**Comparison of change in volume per atom and substitution energy across point defects in crystals that contain silicon**

Listed below are 9 point defects in crystals that contain silicon with their change in volume per atom and substitution energy. All values were computed with MACE-MPA-0 using MACE 0.3.16.

| crystal | crystal structure | defect | change in volume (%) | substitution energy (eV) |
|---|---|---|---|---|
| Si4Ge3C | Pm | B-doped, cell of 32 atoms | 0.60 | −0.76 |
| CaMgSi | Pnma | Y-doped, cell of 24 atoms | −0.96 | −0.18 |
| PtSi | Pnma | Cd-doped, cell of 32 atoms | 1.73 | 0.88 |
| Si3Ge4Sn | Cm | B-doped, cell of 32 atoms | −2.42 | 0.96 |
| ZnCuAgSiTe4 | I-4 | B-doped, cell of 32 atoms | −2.30 | 1.16 |
| NbSiC2 | P3m1 | As-doped, cell of 32 atoms | 3.72 | 1.30 |
| HfSiC2 | R3m | B-doped, cell of 28 atoms | −3.44 | 1.84 |
| NiSi2 | fluorite | Be-doped, cell of 24 atoms | −0.24 | 2.26 |
| TiSiO4 | Cmmm | N-doped, cell of 24 atoms | 1.04 | 4.45 |

Of all entries, N-doped TiSiO4 has the highest substitution energy, at 4.45 eV. B-doped Si4Ge3C has the lowest, at −0.76 eV. The data give no clear trend of change in volume per atom with substitution energy. Defect energies are given for neutral defects, with atoms exchanged with the pure elements.